Data set on crystals that contain yttrium: density, mean nearest-neighbour distance and formation energy

This section reports the density, mean nearest-neighbour distance and formation energy of 7 crystals that contain yttrium. The values were calculated with MACE 0.3.16, using MACE-MPA-0. The mean atomic mass in the table is not a calculated result but follows from the chemical formula.

```
crystal        structure  density (g/cm³)  mean nearest-neighbour distance (Å)  mean atomic mass (u)  formation energy (eV/atom)
YAlO3               C2/m              4.5                                1.984                    33                     -3.2664
YTi2AgO6          Pmn2_1              5.6                                1.992                    39                     -2.8398
La2YSc3O9          P-3m1              5.3                                2.140                    43                     -3.4113
YGa3N4              Cmmm              6.6                                2.140                    44                     -0.3968
Y2ScInN4            P2/m              6.1                                2.349                    49                     -1.2621
YSc3Ga3In2Sb9       P31m              6.1                                2.914                    98                     -0.3101
Na3YBr6            Fm-3m              2.9                                3.034                    64                     -1.7078
```

In general, the mean nearest-neighbour distance is larger where the mean atomic mass is higher. A counterexample is YSc3Ga3In2Sb9, whose mean atomic mass (98 u) is higher than that of Na3YBr6 (64 u) but whose mean nearest-neighbour distance (2.914 Å) is smaller than the value for Na3YBr6 (3.034 Å). The mean nearest-neighbour distances range from 1.984 Å for YAlO3 to 3.034 Å for Na3YBr6.